**Table of band gap and formation energy for crystals of 5 elements**

The table below covers 11 crystals of 5 elements. For each one it gives the band gap and formation energy as I computed them with r2SCAN in VASP.

```
crystal,structure,band gap (eV),formation energy (eV/atom)
Y3ScZrHfO10,Cm,4.85,-3.87
Sr4TaNbAl2O12,I4/mmm,1.07,-3.32
KCdCClO3,P-6m2,2.14,-1.65
Cs2K3CuTeO2,P-4m2,1.10,-1.19
K2Na2H4SeS3,Cm,3.52,-0.82
Zn3Cd8HgSe10S2,P1,1.09,-0.73
Ti2WMoCN,Pmm2,0.00,-0.65
CdCuAgSnSe4,I-4,0.00,-0.43
Al2In4B2Sb3As5,P1,0.00,-0.08
AlIn4BBi4P2,C222,0.00,0.07
Si3GeSn3Pb2C3,Cm,0.00,0.55
```

Crystals with a larger band gap mostly have a lower formation energy, though not in every case. It doesn't hold for every pair. For K2Na2H4SeS3 I get a band gap of 3.52 eV and a formation energy of -0.82 eV/atom, for Sr4TaNbAl2O12 a band gap of 1.07 eV and a formation energy of -3.32 eV/atom, so K2Na2H4SeS3 has the larger band gap but its formation energy is higher.

I find almost equal band gap values for Sr4TaNbAl2O12 and Zn3Cd8HgSe10S2, 1.07 eV and 1.09 eV, but a clear gap in the formation energy, -3.32 eV/atom against -0.73 eV/atom. The formation energy ranges from -3.87 eV/atom for Y3ScZrHfO10 up to 0.55 eV/atom for Si3GeSn3Pb2C3.